# Films that contain silicon, work function, mean nearest-neighbour distance and surface energy from calculation

Listed are 9 films that contain silicon with their work function, mean nearest-neighbour distance and surface energy, as calculated with PBE in GPAW 26.7.0.

| crystal | crystal structure | film | work function (eV) | mean nearest-neighbour distance (Å) | surface energy (J/m²) |
|---|---|---|---|---|---|
| SiC(10-10) | NiAs type | 7.5 Å | 6.0 | 1.997 | 2.9 |
| Rh2SiGe(100) | Pmn2_1 | 4.8 Å | 4.8 | 2.402 | 1.6 |
| TiTaSi4(010) | P2_1/m | 5.4 Å | 4.5 | 2.493 | 1.5 |
| Co2SiGe(100) | C2/m | 11.6 Å | 4.5 | 2.324 | 1.7 |
| HfSi(11-20) | NiAs type | 7.5 Å | 4.3 | 2.647 | 1.6 |
| Ti2SiGe3(100) | C2 | 6.5 Å | 4.2 | 2.587 | 1.4 |
| MoSiGe(001) | Cmcm | 11.6 Å | 4.2 | 2.584 | 1.9 |
| Sr2ZnPdSi6(010) | Cm | 4.4 Å | 3.9 | 2.605 | 0.7 |
| TiWSi2(010) | P-6m2 | 4.5 Å | 3.8 | 2.521 | 2.1 |

HfSi(11-20) has the largest mean nearest-neighbour distance in the table, at 2.647 Å, and SiC(10-10) the smallest, at 1.997 Å. A larger mean nearest-neighbour distance tends to go with a smaller work function. Although the mean nearest-neighbour distance of HfSi(11-20) is larger than that of TiWSi2(010) (2.647 Å against 2.521 Å), its work function is larger (4.3 eV against 3.8 eV).